**Films with (11-20) faces that contain antimony: minimum direct gap, electron affinity, ionisation energy and surface energy**

Here are minimum direct gap, electron affinity, ionisation energy and surface energy for 10 films with (11-20) faces that contain antimony. The calculations used PBE and were carried out in Quantum ESPRESSO.

\begin{tabular}{lrrrrrr}
\hline
crystal & crystal structure & film & minimum direct gap (eV) & electron affinity (eV) & ionisation energy (eV) & surface energy (J/m²) \\
\hline
BaCd2Sb2(11-20) & P-3m1 & 4.9 Å & 1.215 & 3.0 & 4.1 & 0.4 \\
SrZn2Sb2(11-20) & P-3m1 & 4.6 Å & 1.512 & 3.1 & 4.3 & 0.4 \\
Al2Ga2SbAs3(11-20) & R3m & 4.2 Å & 1.731 & 3.7 & 5.3 & 0.4 \\
GaInSbP(11-20) & P3m1 & 4.3 Å & 1.506 & 3.8 & 5.2 & 0.2 \\
CdSiSbN(11-20) & P3m1 & 7.8 Å & 0.974 & 3.8 & 4.8 & 0.3 \\
AlGaSbAs(11-20) & P3m1 & 10.6 Å & 0.943 & 3.9 & 4.9 & 0.4 \\
Al2GaSb3(11-20) & P3m1 & 8.8 Å & 1.154 & 4.0 & 4.7 & 0.5 \\
InSb(11-20) & wurtzite & 7.0 Å & 1.098 & 4.2 & 4.9 & 0.3 \\
Al2In3SbAs4(11-20) & R3m & 6.5 Å & 0.439 & 4.6 & 5.0 & 0.5 \\
Ga2SbP(11-20) & R3m & 6.2 Å & 0.381 & 4.7 & 4.9 & 0.5 \\
\hline
\end{tabular}

The electron affinity ranges from 3.0 eV for BaCd2Sb2(11-20) to 4.7 eV for Ga2SbP(11-20). The electron affinities mostly run against the minimum direct gaps. A crystal with a larger minimum direct gap usually has a smaller electron affinity. Al2Ga2SbAs3(11-20) and BaCd2Sb2(11-20) are one exception to this. The minimum direct gap of Al2Ga2SbAs3(11-20) is larger (1.731 eV against 1.215 eV). Its electron affinity is larger (3.7 eV against 3.0 eV).